Calculated change in volume per atom and distance to the site's neighbours of point defects in crystals that contain copper

The change in volume per atom and distance to the site's neighbours of 16 point defects in crystals that contain copper were calculated with PBEsol in the unnamed plane-wave code and are tabulated below.

| crystal | crystal structure | defect | change in volume (%) | mean distance to neighbours (Å) |
|---|---|---|---|---|
| Cu3PSe4 | Pmn2_1 | 8.33% Hg | 2.96 | 2.6565 |
| CuPN2 | I-42d | 6.25% Mo | 1.68 | 1.9164 |
| FeCu2SnS4 | Fmm2 | Ag-doped, cell of 32 atoms | 1.69 | 2.4575 |
| Cu3Sn | P6_3/mmc | 8.33% Mn | 0.58 | 2.6967 |
| Zn2CuAs2O8 | P-1 | Ge-doped, cell of 26 atoms | −1.02 | 1.7713 |
| Nb2Al3Cu | P6_3/mmc | 8.33% Pd | 0.31 | 2.5026 |
| Ba2YCu3O7 | Pmmm | 8.33% In | 2.07 | 2.0718 |
| CuAuSn2 | P312 | 11.1% Ag | 1.09 | 2.8394 |
| CuAgHgSiSe4 | I-4 | Bi-doped, cell of 32 atoms | 1.66 | 2.8512 |
| ZnCu | R-3m | Ga-doped, cell of 32 atoms | 0.36 | 2.6084 |
| SrCuO2 | P4/mmm | 8.33% Al | 0.10 | 1.8520 |
| Cu3AsS4 | Pmn2_1 | P-doped, cell of 32 atoms | −0.01 | 2.2284 |
| Cu2ZnSnSe4 | I-4 | Ag-doped, cell of 32 atoms | −1.27 | 2.5375 |
| GaCuSe2 | I-42d | Be-doped, cell of 40 atoms | −1.65 | 2.2454 |
| Cu2HgSnTe4 | I-42m | Li-doped, cell of 40 atoms | −1.20 | 2.7127 |
| Ti2CuSb3 | P-4m2 | Ge-doped, cell of 24 atoms | −0.99 | 2.7647 |

- Change in volume per atom and distance to the site's neighbours are not clearly related in these crystals.
- The change in volume per atom of CuPN2 with 6.25% Mo (1.68 %) is close to that of Ag-doped FeCu2SnS4 (1.69 %), while the distance to the site's neighbours is 1.9164 Å and 2.4575 Å respectively.
- The distance to the site's neighbours ranges from 1.7713 Å for Ge-doped Zn2CuAs2O8 to 2.8512 Å for Bi-doped CuAgHgSiSe4.
- The mean distance to the site's neighbours is 1.8984 Å for the 3 crystals that contain oxygen and 2.5398 Å for the remainder.